For 12 crystals of space group Cm I ran PBEsol calculations in GPAW 26.7.0. The table shows the resulting formation energy and minimum direct gap. The mean atomic mass isn't a calculated result. It follows directly from the formula.

| crystal | mean atomic mass (u) | formation energy (eV/atom) | minimum direct gap (eV) |
|---|---|---|---|
| Sc2HfGeO7 | 41 | -3.0124 | 4.513 |
| Ba3TiAl2O8 | 46 | -2.8334 | 2.370 |
| Ga3AlAs4 | 67 | -0.3286 | 0.696 |
| Lu2NbAlO7 | 53 | -3.1981 | 4.114 |
| Mg3Cd4Te6Se | 98 | -0.5959 | 1.203 |
| Al5InAs2P4 | 44 | -0.4560 | 1.710 |
| MgZn3S4 | 44 | -0.9644 | 2.281 |
| Ge3SnTe2Se2 | 94 | -0.2097 | 0.352 |
| Mg4Pb4SeS7 | 77 | -0.8626 | 1.583 |
| ZrSn3Se2S6 | 66 | -0.6503 | 0.320 |
| Zn5CdSe3S3 | 64 | -0.7088 | 1.361 |
| Zn5HgTe6 | 108 | -0.3585 | 0.868 |

The minimum direct gap and the formation energy run against each other fairly well: a larger minimum direct gap mostly means a lower formation energy, with some exceptions. I'd point to Zn5HgTe6 and ZrSn3Se2S6 as one exception. The minimum direct gap is 0.868 eV for Zn5HgTe6 and 0.320 eV for ZrSn3Se2S6, while the formation energy is -0.3585 eV/atom for Zn5HgTe6 and -0.6503 eV/atom for ZrSn3Se2S6, so the formation energy of Zn5HgTe6 is higher despite its larger minimum direct gap. Averaged over the 3 crystals that contain oxygen, the minimum direct gap is 3.666 eV. For the rest it is 1.153 eV. Keep in mind that these calculations say nothing about whether every crystal here can be made. Some are only hypothetical.